# Table of band gaps for crystals that contain oxygen

Using VASP with G0W0@PBE, we computed band gaps for 13 crystals that contain oxygen. The values follow. Structures were relaxed beforehand with PBE. The mean atomic mass is taken from the formula rather than computed.

| crystal | mean atomic mass (u) | band gap (eV) |
|---|---|---|
| SiO2 (Fd-3m) | 20.0 | 8.46 |
| ZrHfPb2O6 (R3m) | 78.0 | 3.44 |
| ZrSnPb2O6 (P4/mmm) | 72.0 | 2.89 |
| SrZrTiPbO6 (Pmm2) | 53.0 | 4.21 |
| AlIn2BO6 (R32) | 36.3 | 3.79 |
| SiO2 (I-42d) | 20.0 | 8.85 |
| ZrHf3O8 (P-43m) | 62.9 | 5.68 |
| SiGeO4 (I4_1md) | 27.5 | 5.06 |
| KNbO3 (R3m) | 36.0 | 3.83 |
| Zr2HfTiO8 (I-42m) | 44.7 | 5.27 |
| Li2ZrMoO6 (R3) | 29.7 | 4.09 |
| GaInBi2O6 (P-6m2) | 69.8 | 2.03 |
| SiGeO4 (P6_3) | 27.5 | 7.41 |

Broadly, a crystal with a larger band gap has a lower mean atomic mass. An exception: ZrHf3O8 has the larger band gap (5.68 eV against 3.83 eV for KNbO3) but a higher mean atomic mass (62.9 u against 36.0 u). Crystals that contain silicon (4 in all) average 7.45 eV in band gap, against 3.91 eV for the remaining ones.